This table gives calculated values of distance to the site's neighbours, substitution energy and change in volume per atom for 11 sulfur-doped crystals that contain phosphorus. The calculations were done with PET-MAD-S 1.6 in UPET 0.3.1.

```
crystal,crystal structure,defect,mean distance to neighbours (Å),substitution energy (eV),change in volume (%)
In2SbP,R3m,"S-doped, cell of 28 atoms",2.657,-0.88,-1.815
Ti2P,P-62m,"S-doped, cell of 27 atoms",2.610,0.06,-0.453
AlP,wurtzite,"S-doped, cell of 36 atoms",2.435,-0.74,-0.291
B5As2P3,Imm2,"S-doped, cell of 30 atoms",2.013,0.64,0.084
NaGe3P3,Pmc2_1,"S-doped, cell of 28 atoms",2.382,-0.11,0.253
Zn2Si2As3P,C2,"S-doped, cell of 32 atoms",2.434,0.14,0.296
AlIn5P6,Pm,"S-doped, cell of 24 atoms",2.643,-0.38,0.305
HgP4,P2_1/c,"S-doped, cell of 30 atoms",2.154,0.32,0.380
Mo4BP2C,P-3m1,"S-doped, cell of 32 atoms",2.602,0.20,0.393
Ga3AsPN,P3m1,"S-doped, cell of 24 atoms",2.406,-0.43,0.890
In2PN,R3m,"S-doped, cell of 28 atoms",2.659,-2.09,3.602
```

In most cases, a crystal whose substitution energy is higher has a smaller distance to the site's neighbours. Not every pair follows this. The distance to the site's neighbours of S-doped Ti2P (2.610 Å) is larger than that of S-doped Ga3AsPN (2.406 Å), even though S-doped Ti2P has a higher substitution energy, 0.06 eV against −0.43 eV. The highest substitution energy in this table is that of S-doped B5As2P3, 0.64 eV, while the lowest is that of S-doped In2PN, −2.09 eV.

Each defect is neutral, and its energy is given for atoms exchanged with the pure elements.